## Table of lattice parameter c and formation energy, crystals of space group P4/mbm that contain arsenic

Set: 9 crystals of space group P4/mbm that contain arsenic. Quantities: lattice parameter c and formation energy. Source: PBE calculations in VASP 6.6.1.

\begin{tabular}{lrr}
\hline
crystal & c (Å) & formation energy (eV/atom) \\
\hline
Dy4Zr5Ni2As4 & 3.87 & -0.811 \\
Zr7Hf2Co2As4 & 3.71 & -0.818 \\
Er4Zr5Co2As4 & 3.81 & -0.768 \\
Zn2Ni5B2As & 2.87 & -0.189 \\
Zr9Co2As4 & 3.71 & -0.824 \\
Dy9Co2As4 & 4.00 & -0.836 \\
Dy9Ni2As4 & 4.00 & -0.888 \\
Hf9Co2As4 & 3.63 & -0.734 \\
Y9Co2As4 & 4.02 & -0.853 \\
\hline
\end{tabular}

A larger lattice parameter c usually goes with a lower formation energy in this table. Compare Dy4Zr5Ni2As4 and Zr9Co2As4. Dy4Zr5Ni2As4 has the larger lattice parameter c, 3.87 Å against 3.71 Å. Its formation energy, -0.811 eV/atom, is still higher than the -0.824 eV/atom of Zr9Co2As4. Split the table by whether the crystals contain dysprosium. The 3 that do have a mean lattice parameter c of 3.96 Å. The others have 3.62 Å.